The following table holds work function and mean nearest-neighbour distance of 11 sheets that contain niobium, as computed with rVV10 in the unnamed plane-wave code.

\begin{tabular}{lrrr}
\hline
crystal & form & work function (eV) & mean nearest-neighbour distance (Å) \\
\hline
NbWTe4 & 3 layers & 5.10 & 2.7779 \\
TiNbSe & single layer & 4.50 & 2.6989 \\
Nb3ReSe8 & 2 layers & 5.46 & 2.5973 \\
TaNbPdSe6 & single layer & 5.30 & 2.5694 \\
NbS2 & parallel, S over S & 5.50 & 2.5038 \\
HfTaNb2S8 & single layer & 5.62 & 2.4982 \\
Ta3NbS8 & 2 layers & 5.34 & 2.4971 \\
Nb2PdSe2S4 & single layer & 5.48 & 2.4640 \\
NbMoS4 & 2 layers & 6.20 & 2.4531 \\
Nb2W2MoS10 & single layer & 5.96 & 2.4457 \\
NbW2S6 & single layer & 5.90 & 2.4445 \\
\hline
\end{tabular}

Among these crystals, NbMoS4 shows the largest work function (6.20 eV), while TiNbSe shows the smallest (4.50 eV). The table shows the mean nearest-neighbour distance mostly running against the work function: larger work function, smaller mean nearest-neighbour distance. Not every pair follows the pattern. For NbS2 and Ta3NbS8, the work functions are 5.50 eV and 5.34 eV, so NbS2 has the larger work function, yet the mean nearest-neighbour distances are 2.5038 Å and 2.4971 Å, and the mean nearest-neighbour distance of NbS2 is the larger one.